### Calculated maximum shift of a host atom, outward shift of the neighbours and gap between filled and empty levels of point defects in crystals that contain oxygen

Given below: maximum shift of a host atom, outward shift of the neighbours and gap between filled and empty levels of 14 point defects in crystals that contain oxygen. All values were calculated with PBEsol, using VASP 6.6.1.

```
crystal     crystal structure                                                                      defect  max. shift of a host atom (Å)  mean outward shift of neighbours (Å)  gap between filled and empty levels (eV)
ZrHf2TiO8                 I-4                           Zr-on-Hf antisite (4-fold site), cell of 24 atoms                           0.02                                  0.01                                      3.40
ScAlGaInO6                 R3                                         In-on-Ga antisite, cell of 40 atoms                           0.17                                  0.11                                      3.01
GaInO3                    R32                                         In-on-Ga antisite, cell of 40 atoms                           0.16                                  0.12                                      1.63
La2O3                   P-3m1                                   O vacancy (6-fold site), cell of 29 atoms                           0.07                                  0.07                                      0.37
ScAl2InO6               P-3m1                                   O vacancy (site 1 of 3), cell of 29 atoms                           0.09                                 −0.09                                      0.35
MnRh2O4                spinel                                         Rh-on-Mn antisite, cell of 28 atoms                           0.06                                  0.06                                      0.24
In3BiO6                    R3                                  In vacancy (site 1 of 3), cell of 29 atoms                           0.44                                  0.23                                      0.00
SnSiO4                   Cmmm       Si vacancy, +1.5% biaxial strain in the (001) plane, cell of 23 atoms                           0.37                                  0.22                                      0.00
HfO2                   Pca2_1                                                Hf vacancy, cell of 23 atoms                           0.86                                  0.23                                      0.00
BaPbO3                   Imma                                                Pb vacancy, cell of 29 atoms                           0.26                                  0.10                                      0.00
Ga3InO6                    R3                                  Ga vacancy (site 2 of 3), cell of 39 atoms                           0.21                                  0.17                                      0.00
BaTi2PbO6                I4mm                                  O vacancy (next to 1 Ti), cell of 29 atoms                           0.54                                  0.36                                      0.00
ScBiTeO2                 Fmm2  Bi-on-Te antisite, −2% biaxial strain in the (110) plane, cell of 25 atoms                           0.04                                 −0.01                                      0.00
NaCaSiHO4                P2_1                                                Na vacancy, cell of 31 atoms                           0.33                                  0.00                                      0.00
```

The largest outward shift of the neighbours belongs to the O vacancy in BaTi2PbO6, at 0.36 Å. The smallest belongs to the O vacancy in ScAl2InO6, at −0.09 Å. Maximum shift of a host atom and outward shift of the neighbours mostly rise together: a larger maximum shift of a host atom usually means a larger outward shift of the neighbours. The Na vacancy in NaCaSiHO4 and the In-on-Ga antisite in GaInO3 go against this. The Na vacancy in NaCaSiHO4 has the larger maximum shift of a host atom (0.33 Å against 0.16 Å), yet its outward shift of the neighbours is smaller: 0.00 Å against 0.12 Å. The 3 crystals that contain scandium have a mean outward shift of the neighbours of 0.00 Å, the others one of 0.14 Å.